## Calculated ionisation energy and minimum direct gap for films with (110) faces

Listed below are the ionisation energy and minimum direct gap of 13 films with (110) faces. All values were calculated with r2SCAN using VASP.

| crystal | crystal structure | film | ionisation energy (eV) | minimum direct gap (eV) |
|---|---|---|---|---|
| ZrTiO4(110) | C2/m | 3.7 Å | 7.68 | 4.3 |
| LiCl(110) | rock salt | 14.3 Å | 7.05 | 6.0 |
| BeS(110) | zinc blende | 5.2 Å | 6.76 | 3.0 |
| NaNO2(110) | Imm2 | 14.8 Å | 6.00 | 2.8 |
| HgS(110) | zinc blende | 10.4 Å | 5.75 | 0.8 |
| RbBr(110) | rock salt | 12.4 Å | 5.67 | 4.4 |
| SnPbO3(110) | Cmcm | 12.4 Å | 5.61 | 2.2 |
| Ba2YTaO6(110) | Fm-3m | 8.9 Å | 5.47 | 2.7 |
| GaN(110) | rock salt | 13.4 Å | 4.91 | 0.3 |
| CuI(110) | zinc blende | 10.6 Å | 4.82 | 2.0 |
| BiAsSe(110) | Pnma | 7.0 Å | 4.82 | 0.5 |
| SiGe(110) | zinc blende | 11.8 Å, H-capped | 4.59 | 1.2 |
| BaSe(110) | rock salt | 13.9 Å | 4.03 | 2.2 |

- Among the crystals listed, the ionisation energy is highest for ZrTiO4(110) at 7.68 eV and lowest for BaSe(110) at 4.03 eV.
- A tendency is seen for the minimum direct gap to be larger in crystals whose ionisation energy is higher.
- This does not hold for GaN(110) and BaSe(110). The ionisation energy of GaN(110) is higher, 4.91 eV against 4.03 eV, while its minimum direct gap is smaller, 0.3 eV against 2.2 eV.
- Despite almost equal values of ionisation energy, 5.75 eV for HgS(110) and 5.67 eV for RbBr(110), the minimum direct gap is 0.8 eV for the one and 4.4 eV for the other.